**Results for crystals that contain tin, volume per atom and density**

Below you'll find volume per atom and density of 11 crystals that contain tin, as calculated with PBEsol in GPAW 26.7.0. Keep in mind that the mean atomic mass is simply worked out from the formula.

```json
[
  {"crystal": "Li2SnCl6", "structure": "Fm-3m", "volume per atom (Å³)": 25.0, "mean atomic mass (u)": 38, "density (g/cm³)": 2.6},
  {"crystal": "SiSn3O8", "structure": "Pmm2", "volume per atom (Å³)": 11.1, "mean atomic mass (u)": 43, "density (g/cm³)": 6.4},
  {"crystal": "GeSn2C3", "structure": "C2/m", "volume per atom (Å³)": 14.8, "mean atomic mass (u)": 58, "density (g/cm³)": 6.5},
  {"crystal": "Li8Cd4Pd3Sn", "structure": "Pm-3m", "volume per atom (Å³)": 15.5, "mean atomic mass (u)": 59, "density (g/cm³)": 6.3},
  {"crystal": "SnS", "structure": "WC type", "volume per atom (Å³)": 23.1, "mean atomic mass (u)": 75, "density (g/cm³)": 5.4},
  {"crystal": "Zn2AgSn", "structure": "F-43m", "volume per atom (Å³)": 18.3, "mean atomic mass (u)": 89, "density (g/cm³)": 8.1},
  {"crystal": "Ge7Sn5", "structure": "Cm", "volume per atom (Å³)": 27.5, "mean atomic mass (u)": 92, "density (g/cm³)": 5.5},
  {"crystal": "Ta2SnPbS4", "structure": "P-6m2", "volume per atom (Å³)": 20.8, "mean atomic mass (u)": 102, "density (g/cm³)": 8.1},
  {"crystal": "CsRbSnI6", "structure": "P4/nmm", "volume per atom (Å³)": 42.3, "mean atomic mass (u)": 122, "density (g/cm³)": 4.8},
  {"crystal": "Sn8Pb2Te8SeS", "structure": "Cmmm", "volume per atom (Å³)": 30.2, "mean atomic mass (u)": 125, "density (g/cm³)": 6.9},
  {"crystal": "Cs2SnI6", "structure": "Fm-3m", "volume per atom (Å³)": 42.9, "mean atomic mass (u)": 127, "density (g/cm³)": 4.9}
]
```

The largest volume per atom in the table belongs to Cs2SnI6 at 42.9 Å³, and the smallest to SiSn3O8 at 11.1 Å³. Mostly, the crystals with a higher mean atomic mass also show a larger volume per atom. Li8Cd4Pd3Sn goes against this: its mean atomic mass is higher than that of Li2SnCl6 (59 u against 38 u), yet its volume per atom is smaller, 15.5 Å³ against 25.0 Å³. Whether every crystal here can be made is not something these calculations show. Some are known only on paper.